Calculated effective electron mass, effective hole mass and band gap of crystals of space group R-3m

For 8 crystals of space group R-3m, the effective electron mass, effective hole mass and band gap were calculated with PBEsol, using GPAW. The table collects the results. No calculation enters the mean atomic mass, which is fixed by the formula of each crystal.

| crystal | mean atomic mass (u) | electron mass (mₑ) | hole mass (mₑ) | band gap (eV) |
|---|---|---|---|---|
| Zr5HfN8 | 53 | 0.24 | 0.6 | 0.527 |
| K4BiPCl12 | 46 | 1.29 | 2.0 | 0.698 |
| NaScSe2 | 56 | 0.62 | 0.4 | 1.154 |
| YGaN2 | 47 | 0.40 | 0.7 | 1.465 |
| RbLuS2 | 81 | 0.48 | 0.5 | 2.077 |
| KLuS2 | 70 | 0.49 | 0.5 | 2.104 |
| Mg2AlIn3O8 | 39 | 0.27 | 1.3 | 2.126 |
| ScAgO2 | 46 | 0.59 | 0.6 | 2.174 |

There is a tendency for the effective hole mass to be smaller in crystals whose mean atomic mass is higher. The tendency does not hold for YGaN2 and ScAgO2. The mean atomic mass of YGaN2 is higher (47 u against 46 u), but its effective hole mass is larger (0.7 mₑ against 0.6 mₑ). The effective hole mass ranges from 0.4 mₑ for NaScSe2 to 2.0 mₑ for K4BiPCl12.